### Table of distance to the site's neighbours, change in volume per atom and density of states near the Fermi level for phosphorus-doped crystals

This table gives calculated values of the distance to the site's neighbours, change in volume per atom and density of states near the Fermi level for 7 phosphorus-doped crystals. All values come from PBEsol calculations run in the unnamed code.

<table>
<tr><th>crystal</th><th>crystal structure</th><th>defect</th><th>mean distance to neighbours (Å)</th><th>change in volume (%)</th><th>DOS within 0.4 eV of the Fermi level (states/eV per atom)</th></tr>
<tr><td>Mg6ZnCrO8</td><td>P4/mmm</td><td>P-doped, cell of 32 atoms</td><td>2.288</td><td>5.82</td><td>0.0</td></tr>
<tr><td>TaNbN2</td><td>P-6</td><td>P-doped, cell of 36 atoms</td><td>2.323</td><td>2.96</td><td>0.1</td></tr>
<tr><td>MoSi5C6</td><td>Cm</td><td>P-doped, cell of 36 atoms</td><td>2.280</td><td>2.60</td><td>0.2</td></tr>
<tr><td>NiPtAs4</td><td>P2_1/c</td><td>P-doped, cell of 24 atoms</td><td>2.367</td><td>-0.81</td><td>0.2</td></tr>
<tr><td>ZrN</td><td>rock salt</td><td>P-doped, cell of 32 atoms</td><td>2.432</td><td>3.27</td><td>0.3</td></tr>
<tr><td>WN</td><td>wurtzite</td><td>P-doped, cell of 36 atoms</td><td>2.504</td><td>1.84</td><td>0.5</td></tr>
<tr><td>Zr5Te4</td><td>I4/m</td><td>P-doped, cell of 27 atoms</td><td>2.695</td><td>-1.01</td><td>0.7</td></tr>
</table>

Of all crystals in the table, P-doped Zr5Te4 has the largest distance to the site's neighbours (2.695 Å), and P-doped MoSi5C6 has the smallest distance to the site's neighbours (2.280 Å). The distance to the site's neighbours and the density of states near the Fermi level tend to move together in this table, although not every pair of crystals follows the pattern. P-doped TaNbN2 and P-doped MoSi5C6 go against this tendency. The distance to the site's neighbours is 2.323 Å for P-doped TaNbN2 and 2.280 Å for P-doped MoSi5C6, so it is larger for P-doped TaNbN2, but the density of states near the Fermi level of P-doped TaNbN2 is lower: 0.1 states/eV per atom compared with 0.2 states/eV per atom.